### Defect formation energy and outward shift of the neighbours in point defects in crystals that contain germanium

Listed below are 9 point defects in crystals that contain germanium with their defect formation energy and outward shift of the neighbours, as computed with SevenNet-0 in SevenNet.

```
crystal     crystal structure                                                       defect  defect formation energy (eV)  mean outward shift of neighbours (Å)
Ti5Ge3               P6_3/mcm                   Ti vacancy (8-fold site), cell of 31 atoms                          1.83                                   0.0
SiGeSn2                   R3m  Si-on-Sn antisite (next to 1 Si and 3 Sn), cell of 28 atoms                         -0.27                                  -0.2
Si3Ge3Sn2                  Pm  Sn-on-Si antisite (next to 1 Ge and 3 Sn), cell of 32 atoms                          0.20                                   0.2
Si3Ge                      R3                   Ge vacancy (site 2 of 3), cell of 23 atoms                          2.24                                  -0.2
Si3GeSn2N8                 C2            Ge-on-Si antisite (site 1 of 2), cell of 28 atoms                          2.32                                   0.1
Si2Ge3C                  P3m1            Si-on-Ge antisite (next to 1 C), cell of 54 atoms                         -0.37                                  -0.1
Ti2Pt2SiGe                R3m                   Ti vacancy (site 1 of 2), cell of 23 atoms                          2.05                                   0.0
SiGe                      R3m         Ge vacancy (next to 1 Ge and 3 Si), cell of 31 atoms                          2.15                                  -0.3
Si5Ge7                     Cm                   Si vacancy (site 4 of 5), cell of 35 atoms                          1.27                                  -0.5
```

The values show no systematic dependence of the defect formation energy on the outward shift of the neighbours. Energies are for neutral defects. Atoms removed from or added to the crystal are taken from or returned to the pure elements.